# Crystals that contain magnesium compared by density, formation energy and band gap

Calculations with MS0 in VASP give the density, formation energy and band gap of 12 crystals that contain magnesium, collected in the table below.

```json
[
  {"crystal": "MgHfO3", "structure": "R-3", "density (g/cm³)": 7.3, "formation energy (eV/atom)": -3.383, "band gap (eV)": 5.602},
  {"crystal": "Mg2HfTiO6", "structure": "R3", "density (g/cm³)": 5.7, "formation energy (eV/atom)": -3.295, "band gap (eV)": 4.345},
  {"crystal": "MgTiO3", "structure": "R-3", "density (g/cm³)": 3.9, "formation energy (eV/atom)": -3.212, "band gap (eV)": 4.072},
  {"crystal": "Mg3Zn2O5", "structure": "R-3m", "density (g/cm³)": 5.0, "formation energy (eV/atom)": -2.296, "band gap (eV)": 3.396},
  {"crystal": "MgZn2S3", "structure": "R3m", "density (g/cm³)": 3.4, "formation energy (eV/atom)": -1.075, "band gap (eV)": 3.023},
  {"crystal": "Mg3Cd2O5", "structure": "R-3m", "density (g/cm³)": 5.8, "formation energy (eV/atom)": -2.125, "band gap (eV)": 2.176},
  {"crystal": "Na2MgSnSe3S", "structure": "Cm", "density (g/cm³)": 3.3, "formation energy (eV/atom)": -0.993, "band gap (eV)": 1.596},
  {"crystal": "Ca3MgO", "structure": "Pm-3m", "density (g/cm³)": 2.1, "formation energy (eV/atom)": -1.193, "band gap (eV)": 0.000},
  {"crystal": "Sr3MgO", "structure": "Pm-3m", "density (g/cm³)": 3.3, "formation energy (eV/atom)": -1.102, "band gap (eV)": 0.000},
  {"crystal": "Ba3MgO", "structure": "Pm-3m", "density (g/cm³)": 4.3, "formation energy (eV/atom)": -1.089, "band gap (eV)": 0.000},
  {"crystal": "MgCdGe", "structure": "half-Heusler", "density (g/cm³)": 5.3, "formation energy (eV/atom)": -0.104, "band gap (eV)": 0.000},
  {"crystal": "MgSc3O", "structure": "Pm-3m", "density (g/cm³)": 3.2, "formation energy (eV/atom)": -1.280, "band gap (eV)": 0.000}
]
```

Where the band gap is larger, the formation energy is mostly lower. Not every pair fits. With a band gap of 3.023 eV, MgZn2S3 is ahead of MgSc3O at 0.000 eV, but its formation energy of -1.075 eV/atom is higher than the -1.280 eV/atom of MgSc3O.